### Films with (10-10) faces that contain nitrogen, calculated surface energy and mean nearest-neighbour distance

This table holds calculated surface energy and mean nearest-neighbour distance for 8 films with (10-10) faces that contain nitrogen. The method is PET-MAD-S 1.6, and the program is UPET 0.3.1.

```
crystal         crystal structure    film  surface energy (J/m²)  mean nearest-neighbour distance (Å)
Zr3CN2(10-10)               P-3m1  11.3 Å                   2.89                                2.190
YSc2N3(10-10)               P-3m1  11.3 Å                   3.10                                2.139
Zr2CN(10-10)                 R-3m   5.7 Å                   3.31                                2.097
TaN(10-10)                  P-62m  16.5 Å                   2.86                                2.082
Sc2VN3(10-10)               P-3m1  13.3 Å                   2.68                                2.069
AlN(10-10)               wurtzite  13.5 Å                   2.36                                1.845
Al5InN6(10-10)               P31m   4.8 Å                   2.44                                1.835
Nb2N3(10-10)                P-3m1   5.2 Å                   2.40                                1.777
```

The highest surface energy belongs to Zr2CN(10-10) (3.31 J/m²), the lowest to AlN(10-10) (2.36 J/m²). As surface energy rises, mean nearest-neighbour distance mostly rises too. Against this tendency, the surface energy of Zr2CN(10-10) exceeds that of Zr3CN2(10-10) (3.31 J/m² against 2.89 J/m²), while its mean nearest-neighbour distance is smaller: 2.097 Å against 2.190 Å.